**Density and volume per atom of crystals that contain sulfur**

The table lists the density and volume per atom of 9 crystals that contain sulfur. All values were calculated with BLYP+D3 in SIESTA.

| crystal | structure | density (g/cm³) | volume per atom (Å³) |
|---|---|---|---|
| MgZn5S6 | P3m1 | 3.66 | 20.56 |
| Cd6TeS5 | Cm | 4.91 | 27.10 |
| Zn3CdTeS3 | R3m | 4.65 | 23.76 |
| Cd6SeS5 | Cm | 4.82 | 26.23 |
| MgS | rock salt | 2.56 | 18.29 |
| GaIn3Se2S2 | R3m | 4.71 | 28.05 |
| AlInCu2S4 | I-4 | 4.05 | 20.34 |
| Zn3CdSeS3 | Cm | 4.51 | 22.25 |
| MgHg5S6 | P3m1 | 6.54 | 25.80 |

The largest volume per atom belongs to GaIn3Se2S2, at 28.05 Å³. The smallest volume per atom belongs to MgS, at 18.29 Å³. As a rule, the density is higher where the volume per atom is larger. The rule is not strict.

An exception: GaIn3Se2S2 has a larger volume per atom than MgHg5S6 (28.05 Å³ against 25.80 Å³). Its density is lower all the same (4.71 g/cm³ against 6.54 g/cm³). For any crystal, density equals mean atomic mass over volume per atom. In u and Å³, the conversion factor to g/cm³ is 1.6605. Split the table. The 3 crystals that contain magnesium average 21.55 Å³ in volume per atom. The others average 24.62 Å³.